Overview of the calculated maximum zone-centre phonon frequency without LO shift, Fermi velocity and volume per atom of crystals of the CsCl type

The table collects the calculated maximum zone-centre phonon frequency without LO shift, Fermi velocity and volume per atom of 16 crystals of the CsCl type, obtained with PBEsol as implemented in VASP 6.6.1.

```
crystal,"max. phonon at Γ, no LO shift (cm⁻¹)",mean Fermi velocity (×10⁵ m/s),volume per atom (Å³)
ZnCo,272,2.100,11.375
CuAu,188,12.478,14.178
BeCo,545,3.539,8.437
SmCd,109,0.839,27.714
LiMn,411,2.373,13.843
InSn,90,13.341,26.120
ThSb,123,4.073,27.682
ZnFe,274,2.845,11.899
CuW,205,4.014,13.515
MnRu,231,5.005,12.827
AuMo,114,3.477,16.251
InGe,105,12.391,21.814
ZrIn,173,3.191,21.525
VFe,211,2.823,11.450
InPt,129,9.820,17.445
LuY,128,2.686,29.547
```

The volume per atom is largest for LuY (29.547 Å³) and smallest for BeCo (8.437 Å³). In most cases, the maximum zone-centre phonon frequency without LO shift is lower where the volume per atom is larger. Counter to the trend, LiMn shows a maximum zone-centre phonon frequency without LO shift of 411 cm⁻¹, which is higher than the 211 cm⁻¹ found for VFe, even though LiMn has the larger volume per atom (13.843 Å³ against 11.450 Å³). Likewise, the volume per atom of LuY is larger than that of InGe (29.547 Å³ compared with 21.814 Å³), whereas its maximum zone-centre phonon frequency without LO shift is higher (128 cm⁻¹ against 105 cm⁻¹).